**Crystals that contain molybdenum: Poisson's ratio and phonon-limited resistivity at 300 K**

The following table gives the Poisson's ratio and phonon-limited resistivity at 300 K for 13 crystals that contain molybdenum. The values are results of PBEsol calculations run in the unnamed code.

| crystal | structure | Poisson's ratio | resistivity from phonons at 300 K (μΩ cm) |
|---|---|---|---|
| MoC | WC type | 0.22 | 7.7 |
| VMoN2 | Imm2 | 0.23 | 12.4 |
| MoP2 | C2/m | 0.23 | 44.5 |
| WMoC | I-4m2 | 0.25 | 21.6 |
| HfVMoC2 | R3m | 0.25 | 22.3 |
| TiVMoC2 | R3m | 0.26 | 19.6 |
| Mo3Si | Pm-3n | 0.28 | 12.9 |
| WMo3 | P2/m | 0.30 | 5.4 |
| AgIrWMo | Pmm2 | 0.30 | 27.7 |
| NbMo | P4/mmm | 0.33 | 6.0 |
| Ta3Mo2 | R-3m | 0.33 | 9.4 |
| TiNbMo2 | Cmmm | 0.35 | 15.6 |
| Ti2CuMo | P4/mmm | 0.36 | 28.5 |

Knowledge of the Poisson's ratio of a crystal in this table gives little indication of its phonon-limited resistivity at 300 K. A comparison of group means shows that the 4 crystals that contain carbon average 0.24 in Poisson's ratio, and the others 0.30. Among the entries, Ti2CuMo has the highest Poisson's ratio, at 0.36, and MoC has the lowest Poisson's ratio, at 0.22.